The mean nearest-neighbour distance, band gap and density of 8 crystals that contain zinc were calculated with PBEsol by means of VASP. The values are reported in the table below. The column of mean atomic masses is derived from the formulae and does not depend on the calculations.

```
crystal      structure  mean nearest-neighbour distance (Å)  band gap (eV)  mean atomic mass (u)  density (g/cm³)
Ta3Zn             Pmm2                                 2.81          0.000                152.06             14.8
ZnFeCuMo          P4mm                                 2.56          0.000                 70.18              9.1
LiZn2Ru        Heusler                                 2.57          0.000                 59.69              7.6
Zn4CdSe5           R3m                                 2.46          0.794                 76.88              5.4
Mg2Zn3PbTe6       P3m1                                 2.71          0.987                101.46              5.2
MgZn3O4             Pc                                 1.97          1.275                 35.56              5.0
Zn3P2         P4_2/nmc                                 2.34          0.247                 51.62              4.8
Zn4SeS3             Cm                                 2.33          1.778                 54.58              4.5
```

At one end of the range lies Ta3Zn, with a density of 14.8 g/cm³, and at the other end lies Zn4SeS3, with a density of 4.5 g/cm³. A tendency is seen for the density to decrease as the band gap increases: crystals with a larger band gap mostly show a lower density. An exception is provided by Mg2Zn3PbTe6 and Zn3P2. The band gap is larger for Mg2Zn3PbTe6, at 0.987 eV compared with 0.247 eV, yet the density of Mg2Zn3PbTe6 is higher, at 5.2 g/cm³ compared with 4.8 g/cm³.